The following table gives calculated values for 15 crystals that contain cadmium: the density and mean nearest-neighbour distance, obtained with SevenNet-0 in SevenNet. Of the listed quantities, the mean atomic mass is the one that does not depend on the calculations, since the formula determines it.

\begin{tabular}{lrrrr}
\hline
crystal & structure & density (g/cm³) & mean atomic mass (u) & mean nearest-neighbour distance (Å) \\
\hline
Lu4CdPd & F-43m & 10.10 & 153.12 & 2.9584 \\
In2Cd3Ag3 & Fmmm & 8.88 & 111.31 & 3.0452 \\
ZnCdSi2Bi4 & I-4 & 6.69 & 133.73 & 2.7641 \\
AlGaIn2Cd2O8 & C2/m & 6.25 & 48.51 & 2.0465 \\
CdSn4Te4S & R3m & 6.23 & 112.97 & 3.0711 \\
MnCdSe2 & I4\_1/amd & 6.15 & 81.32 & 2.7689 \\
Zn2CdO3 & P3m1 & 5.82 & 48.53 & 2.0279 \\
Zn5Cd2CuO8 & P3m1 & 5.77 & 46.45 & 2.0325 \\
Cd4SiGeO8 & I-4 & 5.45 & 48.45 & 1.8669 \\
ZnCdTeSe & P3m1 & 5.37 & 96.09 & 2.5901 \\
Mg2CdO3 & Immm & 5.22 & 34.84 & 2.1329 \\
GaCdAsS & R3m & 4.83 & 72.28 & 2.4514 \\
In2CdS4 & spinel & 4.66 & 67.18 & 2.5963 \\
CdZnS2 & Pm & 4.34 & 60.48 & 2.4193 \\
Na3LuCdSe4 & P-43m & 4.21 & 74.69 & 2.7659 \\
\hline
\end{tabular}

The mean nearest-neighbour distance mostly follows the mean atomic mass: crystals with a higher mean atomic mass generally show a larger mean nearest-neighbour distance. Not every pair follows the tendency. Zn2CdO3 has the higher mean atomic mass (48.53 u, compared with 34.84 u for Mg2CdO3), yet its mean nearest-neighbour distance is smaller (2.0279 Å, compared with 2.1329 Å). The tendency is broken once more by Lu4CdPd and CdSn4Te4S. For Lu4CdPd we find a mean atomic mass of 153.12 u, and for CdSn4Te4S one of 112.97 u, so Lu4CdPd has the higher mean atomic mass. Its mean nearest-neighbour distance, however, is 2.9584 Å and therefore smaller than the 3.0711 Å found for CdSn4Te4S. The mean nearest-neighbour distance ranges from 1.8669 Å for Cd4SiGeO8 to 3.0711 Å for CdSn4Te4S.